We calculated the shear modulus, formation energy and bulk modulus of 20 crystals of three elements at the LDA level with CP2K. The values are listed in the table below.

```
crystal      structure  shear modulus (GPa)  formation energy (eV/atom)  bulk modulus (GPa)
CsKSe     half-Heusler                  4.8                       -1.08                18.3
LaZnHg2        Heusler                  4.9                       -0.43                75.3
Hg4TeS3          P-43m                 14.1                       -0.22                59.6
GaGeTe3          P-31m                 14.9                       -0.10                29.0
Hg5Se2S3           R3m                 15.2                       -0.24                61.2
In4SeS3          Pm-3m                 17.4                       -0.53                69.5
HgZnTe2            R3m                 19.0                       -0.26                49.8
LaYS3             P3m1                 20.4                       -2.23                72.6
Hg2SeS            R-3m                 26.0                       -0.16                83.4
GeSn6C              Pm                 26.1                        0.43                55.0
Zn4Te3Se          Pmm2                 27.4                       -0.48                58.5
Zn4TeSe3          Pmm2                 29.8                       -0.60                66.6
AlIn2As3          P3m1                 32.0                       -0.28                63.8
Cd2SeS          P4/mmm                 37.2                       -0.51                81.2
GeSnTe2         P4/mmm                 38.8                       -0.12                53.2
ScSbO4        I4_1/amd                 41.0                       -2.25               160.7
GaInN2           P-4m2                 76.5                       -0.45               167.6
Si3Ge3N8            R3                132.1                       -0.91               235.4
Sc2AlN3          P-3m1                164.3                       -2.10               234.4
Sc3AlN4          Pm-3m                177.1                       -2.11               228.7
```

Across the table, the bulk modulus is highest for Si3Ge3N8 (235.4 GPa) and lowest for CsKSe (18.3 GPa). There is a broad tendency for the shear modulus to increase with the bulk modulus: entries with a higher bulk modulus mostly show a higher shear modulus.

The trend does not hold for LaZnHg2 and GeSnTe2. The bulk modulus is higher for LaZnHg2 (75.3 GPa) than for GeSnTe2 (53.2 GPa), but the shear modulus of LaZnHg2, 4.9 GPa, is lower than the 38.8 GPa of GeSnTe2. Taking the 4 entries that contain nitrogen separately, we obtain a mean bulk modulus of 216.5 GPa, against 66.1 GPa for the rest of the table.